Volumes per atom of crystals of space group P4_2/mmc

The table lists the volumes per atom of 15 crystals of space group P4_2/mmc, calculated with MACE-MPA-0 in MACE. Unlike the calculated properties, the mean atomic mass requires nothing beyond the formula.

```
crystal,volume per atom (Å³),mean atomic mass (u)
W3Mo,16.19,161.87
MnPtBi,22.12,153.00
MnPtSb,20.60,123.93
PdSe,22.53,92.70
PdS,19.34,69.24
AgO,14.93,61.93
BaSrHfSnO6,14.38,61.81
PdO,12.98,61.21
BaSrHfNbO6,14.29,59.23
BaSrScTaO6,14.02,54.69
BaSrTiRuO6,12.90,46.99
ZrH,13.06,46.12
BaSrZrTiO6,13.84,46.00
KSrZrNbO6,14.11,40.68
CuO,11.19,39.77
```

No crystal in the table exceeds the volume per atom of PdSe, which is 22.53 Å³, and none falls below that of CuO, which is 11.19 Å³. Sorted by mean atomic mass, the crystals fall roughly into the same order by volume per atom. A higher mean atomic mass usually comes with a larger volume per atom. PdO and KSrZrNbO6 run against this tendency. Although the mean atomic mass of PdO is higher, 61.21 u as against 40.68 u, its volume per atom (12.98 Å³) is smaller than that of KSrZrNbO6 (14.11 Å³). In the series PdO 12.98 Å³, PdS 19.34 Å³, PdSe 22.53 Å³, one element is replaced at each step by the next element down its group, and the volume per atom increases every time. The 9 crystals that contain oxygen have a mean volume per atom of 13.63 Å³. For the others the mean is 18.97 Å³.